# Band gaps computed for crystals of space group R3

Here are 6 crystals of space group R3 with their band gaps. The values were calculated with optB88-vdW, using CP2K 2026.2. For the crystal structures, a relaxation with another method, PBE, was done first. Only the mean atomic mass is not a calculated value here. It is taken from the formula of each crystal.

```
crystal,mean atomic mass (u),band gap (eV)
ScAlGaInS6,44.88,1.564
Zn2GeSnO6,41.81,1.640
LaScAlBiO6,51.58,2.500
Al2GaInO6,33.45,2.882
Si3Ge3N8,29.59,2.893
LaLuAl2O6,46.38,5.278
```

The band gap is largest for LaLuAl2O6 (5.278 eV) and smallest for ScAlGaInS6 (1.564 eV). Knowing the band gap of a crystal here tells you little about its mean atomic mass.